Listed below are the density of states near the Fermi level and degree of spin polarisation near the Fermi level of 8 crystals that contain copper, as obtained from calculations at the r2SCAN+rVV10 level with VASP. Structural relaxation was carried out beforehand with a different method, r2SCAN. The mean atomic mass given in the table is not a calculated quantity. It follows directly from the chemical formula.

<table>
<tr><th>crystal</th><th>structure</th><th>mean atomic mass (u)</th><th>DOS within 0.2 eV of the Fermi level (states/eV per atom)</th><th>degree of spin polarisation (%)</th></tr>
<tr><td>Ni2CuAg</td><td>F-43m</td><td>72.20</td><td>1.02</td><td>66</td></tr>
<tr><td>Al2Ni2Cu3Ag3</td><td>Pm</td><td>68.56</td><td>0.48</td><td>29</td></tr>
<tr><td>RbCuCl3</td><td>P6_3/mmc</td><td>51.07</td><td>0.61</td><td>100</td></tr>
<tr><td>In2CuSnO6</td><td>P-6m2</td><td>50.79</td><td>0.10</td><td>50</td></tr>
<tr><td>Zn2CdCuO4</td><td>P3m1</td><td>46.34</td><td>0.19</td><td>96</td></tr>
<tr><td>CuSnO3</td><td>R-3</td><td>46.05</td><td>0.60</td><td>100</td></tr>
<tr><td>CuSnO3</td><td>R32</td><td>46.05</td><td>0.50</td><td>100</td></tr>
<tr><td>MgCdCu2O4</td><td>Pm</td><td>40.98</td><td>0.33</td><td>100</td></tr>
</table>

For most pairs of crystals in the table, the one with the higher mean atomic mass has the lower degree of spin polarisation near the Fermi level. An exception is RbCuCl3. Its mean atomic mass (51.07 u) is higher than that of Zn2CdCuO4 (46.34 u), yet its degree of spin polarisation near the Fermi level, 100 %, is higher than the 96 % of Zn2CdCuO4. The mean degree of spin polarisation near the Fermi level is 89 % for the 5 entries that contain oxygen and 65 % for all other entries.